Summary of elastic constant C33, elastic constant C13 and Fermi velocity for crystals that contain selenium

Below are the elastic constant C33, elastic constant C13 and Fermi velocity of 10 crystals that contain selenium, as calculated using LDA in SIESTA 5.4.2.

| crystal | structure | C33 (GPa) | C13 (GPa) | mean Fermi velocity (×10⁵ m/s) |
|---|---|---|---|---|
| CuSe | P4_2/mmc | 201 | 76.82 | 7.655 |
| ZnGeSe | P3m1 | 118 | 55.48 | 8.269 |
| Ni2TeSe | P4mm | 93 | 41.36 | 3.705 |
| CdGeSe | P3m1 | 92 | 51.50 | 7.160 |
| SnTeSe | P3m1 | 75 | 58.02 | 7.617 |
| PtSeS | P3m1 | 68 | 54.87 | 4.240 |
| TiTeSe | P3m1 | 67 | 23.00 | 3.727 |
| GeTeSe | P3m1 | 59 | 34.94 | 6.543 |
| ZrTeSe | P3m1 | 55 | 15.76 | 4.201 |
| WSeS | P3m1 | 49 | 41.36 | 4.011 |

- Crystals whose Fermi velocity is higher mostly show a higher elastic constant C13 as well.
- ZrTeSe and Ni2TeSe are an exception: the Fermi velocity of ZrTeSe is higher (4.201 ×10⁵ m/s against 3.705 ×10⁵ m/s), but its elastic constant C13 of 15.76 GPa is lower than that of Ni2TeSe (41.36 GPa).
- At the top of the range for Fermi velocity is ZnGeSe, with 8.269 ×10⁵ m/s. At the bottom is Ni2TeSe, with 3.705 ×10⁵ m/s.
- A similar Fermi velocity does not guarantee a similar elastic constant C13. PtSeS (4.240 ×10⁵ m/s) and ZrTeSe (4.201 ×10⁵ m/s) have elastic constants C13 of 54.87 GPa and 15.76 GPa respectively.